### Crystals of space group P-3m1 that contain cobalt: density, maximum atomic spin moment and volume per atom

Listed below are 8 crystals of space group P-3m1 that contain cobalt with their density, maximum atomic spin moment and volume per atom, as computed with PBEsol in VASP 6.6.1. The column of mean atomic mass depends only on the formula of each crystal, not on the calculations.

| crystal | density (g/cm³) | max. spin moment of an atom (μB) | volume per atom (Å³) | mean atomic mass (u) |
|---|---|---|---|---|
| Mg4CdCoO6 | 5.107 | 2.555 | 9.877 | 30.38 |
| Mn2CoO3 | 6.209 | 4.094 | 9.664 | 36.13 |
| Fe3Co2Ni | 8.693 | 2.660 | 10.956 | 57.35 |
| Mn3Ga2Co6Sn | 9.156 | 2.852 | 11.736 | 64.71 |
| Fe3Co2Pd | 9.180 | 2.746 | 11.812 | 65.30 |
| MnCo6 | 9.498 | 1.558 | 10.203 | 58.36 |
| Fe3Co2Pt | 11.197 | 2.725 | 11.877 | 80.08 |
| Co2W | 13.469 | 1.209 | 12.399 | 100.57 |

The mean atomic mass and the volume per atom tend to increase together across the table. Although Mn2CoO3 has a higher mean atomic mass than Mg4CdCoO6 (36.13 u and 30.38 u), its volume per atom of 9.664 Å³ is smaller than the 9.877 Å³ of Mg4CdCoO6.